For 7 crystals that contain nickel, the density of states near the Fermi level, maximum zone-centre phonon frequency without LO shift, degree of spin polarisation near the Fermi level and volume per atom were calculated with LDA in the unnamed code and are given below.

```
crystal,DOS within 0.2 eV of the Fermi level (states/eV per atom),"max. phonon at Γ, no LO shift (cm⁻¹)",degree of spin polarisation (%),volume per atom (Å³)
FeNi (CsCl type),1.59,213.34,80,10.60
MnAlNiAu (Pmmm),0.76,331.72,77,12.89
NiPt3 (Cu3Au type),1.59,218.39,40,13.69
GaNi3 (Cu3Au type),1.10,296.49,19,10.62
MnAlNiIr (Pmmm),0.51,362.91,16,12.36
MnInNiRh (Pmmm),0.43,255.20,9,13.72
CaCoNiSn2 (I-4m2),0.78,253.87,8,18.94
```

Where the degree of spin polarisation near the Fermi level is higher, the volume per atom is usually smaller. Compare MnAlNiAu and GaNi3: degree of spin polarisation near the Fermi level 77 % and 19 %, volume per atom 12.89 Å³ and 10.62 Å³. Despite the higher degree of spin polarisation near the Fermi level, MnAlNiAu has the larger volume per atom.